# Calculated mean nearest-neighbour distance and maximum zone-centre phonon frequency without LO shift of crystals that contain germanium

Using GPAW 26.7.0 at the PBEsol level, the mean nearest-neighbour distance and maximum zone-centre phonon frequency without LO shift were obtained for 11 crystals that contain germanium. They are listed below. The mean atomic mass needs no calculation beyond the formula itself.

| crystal | mean nearest-neighbour distance (Å) | max. phonon at Γ, no LO shift (cm⁻¹) | mean atomic mass (u) |
|---|---|---|---|
| GeSiC2 (P-4m2) | 1.92 | 782.73 | 31.2 |
| Ge2PNO (Cc) | 1.91 | 752.04 | 41.2 |
| BeGeAs2 (P3m1) | 2.30 | 532.05 | 57.9 |
| Si2Ge (C2/m) | 2.37 | 499.64 | 42.9 |
| Ti2SiGe (P-6m2) | 2.57 | 409.64 | 49.1 |
| TaWSi2Ge2 (P4/mmm) | 2.65 | 406.62 | 94.4 |
| SiGe3C2 (P6_3/mmc) | 2.23 | 394.25 | 45.0 |
| SiGe11 (Cm) | 2.44 | 385.58 | 68.9 |
| LaRu2Ge2 (I4/mmm) | 2.60 | 288.96 | 97.3 |
| MgGeTeSe (P4/mmm) | 2.84 | 257.27 | 75.9 |
| NbMoGe4 (P4/mmm) | 2.71 | 254.08 | 79.9 |

Where the mean atomic mass is higher, the mean nearest-neighbour distance is mostly larger too. The tendency does not hold for LaRu2Ge2 and MgGeTeSe. Although LaRu2Ge2 has the higher mean atomic mass of the two (97.3 u, 75.9 u), its mean nearest-neighbour distance of 2.60 Å is smaller than the 2.84 Å of MgGeTeSe. At 2.84 Å, the mean nearest-neighbour distance of MgGeTeSe is the largest in the table. That of Ge2PNO, 1.91 Å, is the smallest.